The table lists formation energy, density and mean nearest-neighbour distance for 10 crystals that contain carbon. All values were calculated with AM05 in VASP.

```json
[
  {"crystal": "NbSiC2 (P6_3mc)", "formation energy (eV/atom)": 0.16, "density (g/cm³)": 5.0, "mean nearest-neighbour distance (Å)": 1.95},
  {"crystal": "NiC (rock salt)", "formation energy (eV/atom)": 1.04, "density (g/cm³)": 7.3, "mean nearest-neighbour distance (Å)": 2.01},
  {"crystal": "W2C (Pbcn)", "formation energy (eV/atom)": -0.07, "density (g/cm³)": 17.2, "mean nearest-neighbour distance (Å)": 2.09},
  {"crystal": "TaNbMoC2 (R3m)", "formation energy (eV/atom)": -0.45, "density (g/cm³)": 10.7, "mean nearest-neighbour distance (Å)": 2.14},
  {"crystal": "Ge2SnC (P-6m2)", "formation energy (eV/atom)": 0.49, "density (g/cm³)": 5.9, "mean nearest-neighbour distance (Å)": 2.16},
  {"crystal": "Ta3NbC4 (P2/c)", "formation energy (eV/atom)": -0.62, "density (g/cm³)": 12.9, "mean nearest-neighbour distance (Å)": 2.21},
  {"crystal": "HfNb2C3 (P-3m1)", "formation energy (eV/atom)": -0.71, "density (g/cm³)": 9.7, "mean nearest-neighbour distance (Å)": 2.25},
  {"crystal": "Ti4AlGeC2 (P-6m2)", "formation energy (eV/atom)": -0.82, "density (g/cm³)": 4.9, "mean nearest-neighbour distance (Å)": 2.27},
  {"crystal": "Ta3AlC2 (P6_3/mmc)", "formation energy (eV/atom)": -0.62, "density (g/cm³)": 12.6, "mean nearest-neighbour distance (Å)": 2.29},
  {"crystal": "Zr2HfC3 (P-3m1)", "formation energy (eV/atom)": -0.93, "density (g/cm³)": 8.8, "mean nearest-neighbour distance (Å)": 2.32}
]
```

Mean nearest-neighbour distance and formation energy run in opposite directions, as a rule. A larger mean nearest-neighbour distance mostly comes with a lower formation energy. Compare Ge2SnC with W2C. The mean nearest-neighbour distance is 2.16 Å for Ge2SnC and 2.09 Å for W2C. The formation energy is 0.49 eV/atom and -0.07 eV/atom. So Ge2SnC has the larger mean nearest-neighbour distance and yet the higher formation energy. No crystal in the table exceeds Zr2HfC3 in mean nearest-neighbour distance, at 2.32 Å. None falls below NbSiC2, at 1.95 Å.